**Longitudinal speed of sound and minimum optical phonon frequency of crystals of space group Amm2, calculated values**

The following table reports calculated longitudinal speed of sound and minimum optical phonon frequency for 18 crystals of space group Amm2. The calculations were made with MACE-MPA-0, and MACE was used throughout.

| crystal | longitudinal speed of sound (km/s) | min. optical phonon at Γ (cm⁻¹) |
|---|---|---|
| FeCoB2 | 7.840 | 221 |
| CaHfSi2 | 5.495 | 145 |
| NbWSi3Ge | 7.034 | 136 |
| TaMo2CN2 | 7.465 | 131 |
| GePN3 | 8.898 | 112 |
| Zr3Ru2MoSi3 | 6.540 | 109 |
| V2Mo2Si5Ge3 | 7.563 | 106 |
| Co5IrW2 | 5.800 | 104 |
| LiGaNi3Cu3 | 4.810 | 100 |
| TaNbN2 | 7.074 | 96 |
| K2TaBiO6 | 5.076 | 76 |
| Ni3Pd2PtSi3 | 5.212 | 76 |
| CoNi2Pd3 | 4.934 | 68 |
| KHf2AlO6 | 4.446 | 64 |
| GaIn3P4 | 5.000 | 58 |
| Al7Co4CuRh2 | 6.752 | 55 |
| LaTaCoAu | 3.172 | 54 |
| GaIn3SbAs3 | 3.734 | 38 |

The highest minimum optical phonon frequency in the table belongs to FeCoB2 (221 cm⁻¹). The lowest is that of GaIn3SbAs3 (38 cm⁻¹). As a rule, the minimum optical phonon frequency and the longitudinal speed of sound rise together in this table, although individual crystals may depart from this.

The tendency does not hold for LiGaNi3Cu3 and Al7Co4CuRh2. With a minimum optical phonon frequency of 100 cm⁻¹, LiGaNi3Cu3 lies above Al7Co4CuRh2 at 55 cm⁻¹, yet the longitudinal speed of sound of LiGaNi3Cu3 is lower, with 4.810 km/s against 6.752 km/s. A further exception is found in CaHfSi2 and V2Mo2Si5Ge3: CaHfSi2 has the higher minimum optical phonon frequency (145 cm⁻¹ against 106 cm⁻¹), yet its longitudinal speed of sound (5.495 km/s) is lower than that of V2Mo2Si5Ge3 (7.563 km/s). Of the crystals listed, 3 contain gallium. Their mean minimum optical phonon frequency is 65 cm⁻¹, compared with 104 cm⁻¹ for the others.

These calculations leave open whether every crystal listed can be synthesised. Several of them exist only on paper.